The following table holds calculated density of states near the Fermi level and volume per atom for 9 crystals of space group R3m. VASP 6.6.1 was used with PBEsol for all of them.

| crystal | DOS within 0.2 eV of the Fermi level (states/eV per atom) | volume per atom (Å³) |
|---|---|---|
| GaCuSeO | 0.394 | 16.101 |
| In4Sb2PN | 0.196 | 26.948 |
| ZrTiW3C5 | 0.432 | 10.634 |
| Al2Cu2Ag | 0.307 | 14.067 |
| SiGe2C2 | 0.252 | 13.053 |
| Ga2BiAs | 0.113 | 27.049 |
| Co2NiAg | 0.940 | 12.063 |
| AlCuNCl | 0.463 | 15.567 |
| In4BSb2P3 | 0.162 | 25.972 |

Crystals with a larger volume per atom mostly have a lower density of states near the Fermi level. Compare GaCuSeO with SiGe2C2. GaCuSeO has a volume per atom of 16.101 Å³, SiGe2C2 one of 13.053 Å³. Still, GaCuSeO has a higher density of states near the Fermi level, with 0.394 states/eV per atom against 0.252 states/eV per atom. No crystal in the table has a density of states near the Fermi level above that of Co2NiAg, which is 0.940 states/eV per atom. No crystal has one below that of Ga2BiAs, which is 0.113 states/eV per atom.